All values in the table are calculated. They cover the formation energy, Debye temperature and Young's modulus of 9 crystals of space group C2/m and come from PET-OMAD-S runs in UPET.

| crystal | formation energy (eV/atom) | elastic Debye temperature (K) | Young's modulus (GPa) |
|---|---|---|---|
| Hf4CN3 | -1.76 | 505 | 408 |
| Sc5InN6 | -1.70 | 751 | 331 |
| YInN2 | -0.85 | 504 | 236 |
| HfTa4C5 | -0.78 | 497 | 407 |
| Pb10SeS9 | -0.55 | 201 | 65 |
| TiTa2Al9 | -0.35 | 507 | 206 |
| BaSrAl8 | -0.21 | 297 | 55 |
| Sb4Te3Se3 | -0.18 | 175 | 42 |
| CuAu3Sn4 | -0.17 | 183 | 69 |

- In most cases a crystal with a higher Young's modulus has a lower formation energy.
- Not every pair fits. CuAu3Sn4 has a Young's modulus of 69 GPa and BaSrAl8 one of 55 GPa, yet the formation energy of CuAu3Sn4 (-0.17 eV/atom) is higher than that of BaSrAl8 (-0.21 eV/atom).
- The 3 crystals that contain nitrogen have a mean Young's modulus of 325 GPa, against 141 GPa for the rest.